Calculations with LDA, run in PySCF, gave the minimum direct gaps of 17 crystals that contain silicon, which are listed in the table. Before these calculations, the structures were relaxed with r2SCAN. The mean atomic mass in the table was not a result of the calculations but followed from the formula of each crystal.

<table>
<tr><th>crystal</th><th>structure</th><th>minimum direct gap (eV)</th><th>mean atomic mass (u)</th></tr>
<tr><td>SiSn</td><td>Pnnm</td><td>0.20</td><td>73.40</td></tr>
<tr><td>Si3Sn</td><td>Pmn2_1</td><td>0.28</td><td>50.74</td></tr>
<tr><td>Ru2SiGe</td><td>P2_1</td><td>0.29</td><td>75.71</td></tr>
<tr><td>SiGe5</td><td>P3m1</td><td>0.30</td><td>65.21</td></tr>
<tr><td>Si3Ge5</td><td>P3m1</td><td>0.35</td><td>55.93</td></tr>
<tr><td>SiGe</td><td>Pnnm</td><td>0.46</td><td>50.36</td></tr>
<tr><td>ZnSiP2</td><td>P-4m2</td><td>0.72</td><td>38.85</td></tr>
<tr><td>Zr2Si3C5</td><td>P3m1</td><td>0.83</td><td>32.68</td></tr>
<tr><td>Si5Ge</td><td>P-3m1</td><td>1.02</td><td>35.51</td></tr>
<tr><td>Hf2Si3C5</td><td>P3m1</td><td>1.38</td><td>50.13</td></tr>
<tr><td>SiSe2</td><td>P3_221</td><td>1.75</td><td>62.01</td></tr>
<tr><td>SiC</td><td>Pnnm</td><td>2.12</td><td>20.05</td></tr>
<tr><td>SiS2</td><td>P3_221</td><td>2.52</td><td>30.74</td></tr>
<tr><td>SiC</td><td>P4_2/mnm</td><td>2.79</td><td>20.05</td></tr>
<tr><td>SiC</td><td>P3m1</td><td>3.13</td><td>20.05</td></tr>
<tr><td>SiC</td><td>P6_3mc</td><td>3.39</td><td>20.05</td></tr>
<tr><td>Si3N4</td><td>P6_3/m</td><td>4.33</td><td>20.04</td></tr>
</table>

On the whole, the mean atomic mass was lower where the minimum direct gap was larger, although the tendency was not strict. Comparing SiSe2 with ZnSiP2 went against the tendency: the minimum direct gap of SiSe2 was larger (1.75 eV against 0.72 eV), yet its mean atomic mass was higher (62.01 u against 38.85 u). Of the crystals in the table, Si3N4 had the largest minimum direct gap, at 4.33 eV, and SiSn the smallest minimum direct gap, at 0.20 eV. A mean minimum direct gap of 0.48 eV was found for the 5 crystals that contain germanium, and one of 1.95 eV for all others.